### Band gaps for a set of crystals that contain oxygen

For 10 crystals that contain oxygen, the band gaps were calculated in GPAW 26.7.0 at the GLLB-SC level and are listed below. Structures used here had been relaxed beforehand with PBE. The mean atomic mass is not a calculated result. It follows directly from the formula.

```
crystal	mean atomic mass (u)	band gap (eV)
SiO2 (Pna2_1)	20	9.942
Al2O3 (R-3)	20	9.219
Ti2CO6 (C222)	23	5.296
ZnCdC2O6 (R-3)	30	5.462
ZrSiO4 (I-4m2)	31	6.104
Y2Si2O7 (C2/m)	31	8.756
GaInO3 (R32)	47	3.194
KTaO3 (Cmcm)	54	6.828
Ta3VO10 (Pm)	54	2.763
Na2Bi2SO3 (Imm2)	68	2.912
```

Of all entries, SiO2 has the largest band gap at 9.942 eV, while Ta3VO10 has the smallest at 2.763 eV. Mean atomic mass and band gap tend to move in opposite directions here, with some exceptions.

Compare KTaO3 with Ti2CO6. The mean atomic mass of KTaO3 is higher (54 u against 23 u), yet its band gap (6.828 eV) is larger than that of Ti2CO6 (5.296 eV). Averaged over the 3 crystals that contain silicon, the band gap is 8.267 eV, against 5.096 eV for the rest.